The densities of states near the Fermi level below were calculated for 10 crystals of three elements with LDA, using Elk 10.4.9. Structural relaxation used a different method, PBEsol. The mean atomic mass is not a calculated result. It follows from the formula.

```
crystal,structure,mean atomic mass (u),DOS within 0.2 eV of the Fermi level (states/eV per atom)
EuCd2P2,P-3m1,88,0.2
LiAg2Sn,Heusler,85,0.2
Y2Sc2O,P4/mmm,57,1.1
CrMoN2,P-3m1,44,0.6
Be4GaRe,F-43m,49,0.5
BaAg2As2,I4/mmm,101,0.4
LaIr3Si2,P6/mmm,129,0.3
Ta2VC3,P-6,75,0.5
InH2F,P4/mmm,34,0.1
Lu3InN,Pm-3m,131,0.3
```

The highest density of states near the Fermi level belongs to Y2Sc2O (1.1 states/eV per atom), the lowest to InH2F (0.1 states/eV per atom). Here density of states near the Fermi level says little about mean atomic mass.